We calculated the effective hole mass and formation energy of 12 crystals that contain selenium with rev-vdW-DF2, using VASP, and collect the values below.

| crystal | hole mass (mₑ) | formation energy (eV/atom) |
|---|---|---|
| Mo4Te4Se3S (Cm) | 1.82 | −0.4900 |
| Ge8TeSe5S2 (Pm) | 0.41 | −0.2483 |
| Ge4Se3S (Cm) | 0.41 | −0.2859 |
| Sn8Te3Se4S (Pm) | 0.32 | −0.4015 |
| Hg4Se3S (Pm) | 0.61 | −0.1176 |
| Pb2Bi2Se5 (P-3m1) | 0.18 | −0.4683 |
| B2SeC (R3m) | 0.36 | 0.2215 |
| Ge4Se3S (Cmc2_1) | 0.37 | −0.2819 |
| Ga3SbTe4Se2 (Pm) | 0.37 | −0.2271 |
| Zr2Sn3Se5S5 (P3m1) | 0.33 | −0.8769 |
| HfSeS (P3m1) | 0.29 | −1.5384 |
| Sb2TeSe4 (C2/m) | 0.24 | −0.1047 |

We find no clear link between the effective hole mass and the formation energy for this set of crystals. The formation energy is highest for B2SeC at 0.2215 eV/atom and lowest for HfSeS at −1.5384 eV/atom.